# Calculated Fermi velocity and density of states near the Fermi level of crystals that contain gallium

For this exercise, 7 crystals that contain gallium were calculated with rSCAN in GPAW, and the table gives their Fermi velocity and density of states near the Fermi level. Before these calculations, the structures were relaxed with a different method, PBEsol. The mean atomic mass is taken from the formula, not computed in the calculations.

| crystal | mean atomic mass (u) | mean Fermi velocity (×10⁵ m/s) | DOS within 0.2 eV of the Fermi level (states/eV per atom) |
|---|---|---|---|
| GaBSbAs (P3m1) | 69.3 | 9.31 | 0.355 |
| LaGaIn (P-6m2) | 107.8 | 5.45 | 0.487 |
| Ga2Cu (antifluorite) | 67.7 | 12.97 | 0.292 |
| AlGaSbN (P3m1) | 58.1 | 9.40 | 0.217 |
| LaZnGa (P-6m2) | 91.3 | 3.49 | 0.841 |
| TaGaNi2 (Heusler) | 92.0 | 3.96 | 0.506 |
| Ga2Cu (P4/mmm) | 67.7 | 11.90 | 0.230 |

Of the crystals in the table, Ga2Cu (antifluorite) has the highest Fermi velocity, 12.97 ×10⁵ m/s, and LaZnGa the lowest, 3.49 ×10⁵ m/s. Crystals with a higher density of states near the Fermi level mostly have a lower Fermi velocity. A case that runs against it is Ga2Cu (antifluorite), whose density of states near the Fermi level of 0.292 states/eV per atom exceeds the 0.217 states/eV per atom of AlGaSbN, while its Fermi velocity of 12.97 ×10⁵ m/s is higher than the value for AlGaSbN, 9.40 ×10⁵ m/s.